## Worked example: electron affinity, ionisation energy and mean nearest-neighbour distance of sheets that contain cadmium

We begin with a table of 6 sheets that contain cadmium, giving the electron affinity, ionisation energy and mean nearest-neighbour distance of each as calculated with LDA in the program CP2K.

```
crystal	form	electron affinity (eV)	ionisation energy (eV)	mean nearest-neighbour distance (Å)
CdI2	2 layers	4.127	6.381	2.9630
CdBr2	3 layers	4.569	7.390	2.7585
ZnCdBr4	single layer	3.860	7.264	2.6225
CdCl2	2 layers	4.562	8.114	2.6188
MgCdCl4	2 layers	4.205	8.200	2.5236
CdF2	single layer	5.343	9.018	2.2345
```

The mean nearest-neighbour distance is largest for CdI2 (2.9630 Å) and smallest for CdF2 (2.2345 Å). Crystals with a higher ionisation energy tend, on the whole, to have a smaller mean nearest-neighbour distance. Compare CdBr2 with ZnCdBr4. The ionisation energy of CdBr2 is higher (7.390 eV against 7.264 eV), while its mean nearest-neighbour distance is larger (2.7585 Å against 2.6225 Å).